## Computed lattice parameter a and density of states near the Fermi level for a set of crystals of the Cu3Au type that contain ruthenium

The table below lists the lattice parameter a and density of states near the Fermi level of 8 crystals of the Cu3Au type that contain ruthenium, calculated with r2SCAN in VASP. The mean atomic mass is not a calculated quantity but follows directly from the chemical formula.

\begin{tabular}{lrrr}
\hline
crystal & a (Å) & DOS within 0.2 eV of the Fermi level (states/eV per atom) & mean atomic mass (u) \\
\hline
Ru3Sb & 3.9232 & 1.63 & 106.2 \\
HfRu3 & 3.9217 & 1.04 & 120.4 \\
Pt3Ru & 3.9039 & 1.46 & 171.6 \\
TaRu3 & 3.8772 & 1.06 & 121.0 \\
Pd3Ru & 3.8765 & 1.47 & 105.1 \\
GaRu3 & 3.8060 & 1.41 & 93.2 \\
VRu3 & 3.7803 & 1.12 & 88.5 \\
Ni3Ru & 3.5598 & 1.69 & 69.3 \\
\hline
\end{tabular}

The largest lattice parameter a in the table is that of Ru3Sb, at 3.9232 Å, whereas Ni3Ru, at 3.5598 Å, has the smallest. Crystals with a higher mean atomic mass tend to have a larger lattice parameter a as well. Not all crystals follow this pattern. The mean atomic mass is higher for Pt3Ru (171.6 u) than for Ru3Sb (106.2 u), whereas the lattice parameter a of Pt3Ru (3.9039 Å) is smaller than that of Ru3Sb (3.9232 Å). The lattice parameter a increases with each step down the group, as seen in the series Ni3Ru 3.5598 Å, Pd3Ru 3.8765 Å, Pt3Ru 3.9039 Å.